Point defects in crystals that contain indium: outward shift of the neighbours, defect formation energy and maximum shift of a host atom

For each of 6 point defects in crystals that contain indium, the table gives the outward shift of the neighbours, defect formation energy and maximum shift of a host atom as calculated with PBEsol in VASP.

```
crystal    crystal structure                                                               defect  mean outward shift of neighbours (Å)  defect formation energy (eV)  max. shift of a host atom (Å)
YAl2InN4                P3m1  Y vacancy, +3% biaxial strain in the (0001) plane, cell of 31 atoms                                   0.3                         9.280                          1.098
Li2InNi                F-43m          Ni-on-Li antisite (next to 4 In and 4 Li), cell of 32 atoms                                   0.0                         0.284                          0.060
In4SbAsP2                 Pm                                   P-on-As antisite, cell of 32 atoms                                  -0.1                         0.022                          0.070
SrInSn              P6_3/mmc                          Sr vacancy (next to 6 Sn), cell of 35 atoms                                  -0.1                         2.657                          0.122
In2S3                   R-3c                                          S vacancy, cell of 29 atoms                                  -0.2                         1.039                          0.579
Ga2InAsP2                 Cm                                         As vacancy, cell of 35 atoms                                  -0.2                         3.093                          0.693
```

On the whole, the defect formation energy rises with the maximum shift of a host atom. For the P-on-As antisite in In4SbAsP2 and the Ni-on-Li antisite in Li2InNi the order is different: the P-on-As antisite in In4SbAsP2 has the larger maximum shift of a host atom (0.070 Å versus 0.060 Å), while its defect formation energy (0.022 eV) is lower than that of the Ni-on-Li antisite in Li2InNi (0.284 eV). The maximum shift of a host atom of the Y vacancy in YAl2InN4 is the largest in the table, at 1.098 Å, and that of the Ni-on-Li antisite in Li2InNi the smallest, at 0.060 Å.